Band gap and volume per atom of crystals that contain cadmium

We calculated the band gap and volume per atom of 17 crystals that contain cadmium with PBE+D3(BJ) in VASP, and the results are listed below.

| crystal | band gap (eV) | volume per atom (Å³) |
|---|---|---|
| ZnCdTe2 (P3m1) | 0.747 | 31.376 |
| CdAsTe3 (C2/m) | 0.000 | 30.933 |
| Cd2SbPTe6 (Cm) | 0.000 | 29.438 |
| HgCdSe2 (P-4m2) | 0.000 | 29.131 |
| CdCl2 (P-4m2) | 2.950 | 28.410 |
| CdBi2 (I4/mmm) | 0.000 | 27.889 |
| CdSe (P6_3/mmc) | 0.201 | 27.279 |
| Cd3Br2Cl4 (P-1) | 2.953 | 26.523 |
| CdCl2 (P-3m1) | 3.486 | 25.152 |
| Mg2CdCl6 (C2/m) | 4.173 | 23.093 |
| CdS (WC type) | 0.000 | 20.590 |
| CdSiS3 (P3m1) | 0.000 | 19.038 |
| Mg2Cd3Sn3O8 (P4mm) | 0.000 | 16.105 |
| CaCdH2F2 (Cmmm) | 3.088 | 14.007 |
| Cd2Au2O5 (P-3m1) | 0.000 | 13.044 |
| Cd2GeSnO6 (R3) | 0.736 | 11.655 |
| CaCdH4O4 (P2/m) | 2.671 | 10.319 |

No crystal here goes above the volume per atom of ZnCdTe2, which is 31.376 Å³, or below that of CaCdH4O4, which is 10.319 Å³. The volume per atom does not follow the band gap in any obvious way across this set of crystals. On average, the volume per atom is 12.781 Å³ for the 4 crystals that contain oxygen and 25.605 Å³ for the rest. In general, PBE+D3(BJ) underestimates band gaps compared with measurements.